**A comparison of work function and density of states near the Fermi level among films with (100) faces**

This section collects the work function and density of states near the Fermi level of 9 films with (100) faces. Every value was obtained from rSCAN calculations carried out in GPAW. The geometries were taken from an earlier relaxation with PBEsol.

```
crystal        crystal structure                    film  work function (eV)  DOS within 0.2 eV of the Fermi level (states/eV per atom)
LaCu2Si2(100)             I4/mmm                   8.2 Å               3.969                                                        0.5
Co3BP2(100)                    –   8 Å, B at the surface               5.201                                                        0.6
PtGe2(100)                  Pnnm                  14.4 Å               4.942                                                        0.4
In4Au(100)                  C2/m                   9.1 Å               4.186                                                        0.3
NbAl3(100)                     –  8 Å, Al at the surface               4.463                                                        0.6
WP(100)                        –   8 Å, P at the surface               5.067                                                        0.5
BaLi2Ga2(100)             I4/mmm                   9.9 Å               2.839                                                        0.4
HfTiSi2(100)              Pmn2_1                   7.4 Å               3.846                                                        0.5
ZrTi(100)                      –  8 Å, Ti at the surface               3.289                                                        1.0
```

Neither a rising nor a falling tendency of the work function with the density of states near the Fermi level can be made out in these data. The two ends of the range in work function are marked by Co3BP2(100), with 5.201 eV, and by BaLi2Ga2(100), with 2.839 eV.